The formation energy, mean nearest-neighbour distance and density of 17 crystals of space group Amm2 were calculated with PBEsol, using Quantum ESPRESSO, and are given in the table. The mean atomic mass is fixed by the formula and is not a result of the runs.

\begin{tabular}{lrrrr}
\hline
crystal & formation energy (eV/atom) & mean nearest-neighbour distance (Å) & density (g/cm³) & mean atomic mass (u) \\
\hline
Al4PN3 & -0.971 & 1.9643 & 2.97 & 22.62 \\
ZrSi3C4 & -0.014 & 1.9211 & 3.95 & 27.94 \\
KZr2AlO6 & -2.865 & 1.9618 & 3.18 & 34.45 \\
TiVSi4 & -0.525 & 2.4666 & 4.40 & 35.19 \\
Li2TaNbO6 & -2.548 & 1.8951 & 4.59 & 38.37 \\
Ba2SrTi3O9 & -3.241 & 2.0644 & 5.78 & 43.32 \\
YSc3In2N6 & -1.252 & 2.2342 & 6.10 & 44.79 \\
V2Mo2Si5Ge3 & -0.418 & 2.5770 & 6.68 & 54.34 \\
LiTaS3 & -0.832 & 2.2913 & 4.19 & 56.81 \\
CaZr3Pb2O9 & -2.795 & 2.0817 & 6.75 & 58.14 \\
NbAlPb2O6 & -2.205 & 2.0478 & 8.62 & 63.03 \\
TaVN2 & -1.345 & 2.1118 & 11.29 & 64.98 \\
ZrSn2Pb3O9 & -1.837 & 2.1016 & 8.64 & 72.95 \\
Sc5HfFeSb2 & -0.566 & 2.7748 & 6.25 & 78.07 \\
Na4Au2TeC & -0.012 & 2.4787 & 5.51 & 78.19 \\
GaIn3SbAs3 & -0.130 & 2.6041 & 5.56 & 95.09 \\
Sr3Ca3ZnAu2Hg & -0.475 & 3.1382 & 5.80 & 104.30 \\
\hline
\end{tabular}

The largest mean nearest-neighbour distance belongs to Sr3Ca3ZnAu2Hg (3.1382 Å), the smallest mean nearest-neighbour distance to Li2TaNbO6 (1.8951 Å). On the whole, mean atomic mass follows mean nearest-neighbour distance: the larger the mean nearest-neighbour distance, the higher the mean atomic mass, with exceptions. Compare TiVSi4 and NbAlPb2O6. TiVSi4 has a larger mean nearest-neighbour distance (2.4666 Å vs 2.0478 Å), but its mean atomic mass is lower: 35.19 u vs 63.03 u. TiVSi4 and Na4Au2TeC differ little in mean nearest-neighbour distance, 2.4666 Å against 2.4787 Å, yet clearly in mean atomic mass, 35.19 u against 78.19 u.